### Table of volume per atom and density for crystals that contain titanium

I ran r2SCAN calculations in VASP for 10 crystals that contain titanium, and the table gives the volume per atom and density that came out of them. The mean atomic mass is not a result of the calculations. It follows from the formula.

```
crystal	structure	volume per atom (Å³)	density (g/cm³)	mean atomic mass (u)
TiH2	Pn-3m	9.80	2.8	17
Ti3O5	C2/m	10.86	4.3	28
Ti4H3	P-42m	11.12	4.1	28
TiO	Pm-3m	11.18	4.7	32
TiNi	P2_1/m	13.55	6.5	53
TiAl3	I4/mmm	15.63	3.4	32
TiAl3	Pmm2	15.95	3.4	32
TiAs	P6_3/mmc	17.31	5.9	61
Ti3Se4	P6_3/m	21.69	5.0	66
CaTi	CsCl type	26.52	2.8	44
```

I find the largest volume per atom for CaTi, 26.52 Å³, and the smallest for TiH2, 9.80 Å³. As a tendency, the mean atomic mass and the volume per atom rise together in this table. TiNi and TiAl3 (Pmm2) go against this: with 53 u against 32 u, TiNi has the higher mean atomic mass, while its volume per atom (13.55 Å³) is smaller than that of TiAl3 (Pmm2) (15.95 Å³).